### Crystals that contain zirconium, calculated density and mean nearest-neighbour distance

Below are the density and mean nearest-neighbour distance of 9 crystals that contain zirconium. The values come from r2SCAN calculations done in VASP 6.6.1, not from measurement. The column with the mean atomic mass needs no calculation, since the formula fixes it.

```
crystal             density (g/cm³)  mean nearest-neighbour distance (Å)  mean atomic mass (u)
ZrAu (CsCl type)             12.023                               2.9569                144.10
Zr3Hf3O2 (P1)                 9.984                               2.2449                105.14
ZrMo5N6 (C2/m)                8.736                               2.1640                 54.58
Zr4CN3 (R-3m)                 7.051                               2.2988                 52.37
ZrTi2MoN4 (R3m)               6.836                               2.1535                 42.37
ZrTiGe2O6 (P4/mmm)            4.951                               2.1033                 38.03
ZrMn4Al8 (I4/mmm)             4.844                               2.5382                 40.53
ZrVSi4 (F222)                 4.818                               2.5527                 42.42
ZrS2 (I4_1/amd)               3.573                               2.5430                 51.78
```

As a rule, the density tends to be higher where the mean atomic mass is higher. Against the tendency, the density of ZrS2 is lower than that of ZrTiGe2O6 (3.573 g/cm³ against 4.951 g/cm³), even though ZrS2 has the higher mean atomic mass (51.78 u against 38.03 u). Although the atoms of ZrS2 are heavier than those of ZrTiGe2O6, each one occupies 24.07 Å³ compared with 12.76 Å³. Since density is mean atomic mass over volume per atom, this larger volume is what makes ZrS2 the less dense crystal.